Below you will find density, density of states near the Fermi level and volume per atom of 9 crystals of space group P6/mmm. The numbers come from WC calculations run in Quantum ESPRESSO. The mean atomic mass in the table is not a calculated result. It follows directly from the formula.

| crystal | mean atomic mass (u) | density (g/cm³) | DOS within 0.2 eV of the Fermi level (states/eV per atom) | volume per atom (Å³) |
|---|---|---|---|---|
| NaIn2 | 84 | 5.41 | 0.4 | 25.9 |
| LaAu2 | 178 | 12.60 | 0.8 | 23.4 |
| LaAg2 | 118 | 8.39 | 0.9 | 23.4 |
| YGa2 | 76 | 6.22 | 0.4 | 20.3 |
| LaCu2 | 89 | 7.45 | 0.6 | 19.8 |
| LaPd5 | 112 | 10.26 | 0.8 | 18.1 |
| ScFe3B2 | 39 | 6.31 | 0.8 | 10.3 |
| ScCo3B2 | 41 | 6.79 | 0.5 | 9.9 |
| HfTiB4 | 45 | 8.22 | 0.1 | 9.1 |

LaAu2 comes out on top for density with 12.60 g/cm³, while NaIn2 sits at the bottom with 5.41 g/cm³. Sorting by mean atomic mass mostly sorts by density as well: crystals with a higher mean atomic mass generally show a higher density. NaIn2 and ScCo3B2 are a case where it does not hold. NaIn2 has 84 u for mean atomic mass and ScCo3B2 has 41 u, yet the density of NaIn2 is lower, at 5.41 g/cm³ against 6.79 g/cm³. For NaIn2, the larger volume per atom (25.9 Å³, versus 9.9 Å³ for ScCo3B2) is what makes it less dense, even though its atoms are heavier on average. In LaCu2 7.45 g/cm³, LaAg2 8.39 g/cm³, LaAu2 12.60 g/cm³, where only one element changes down a group, the density increases step by step.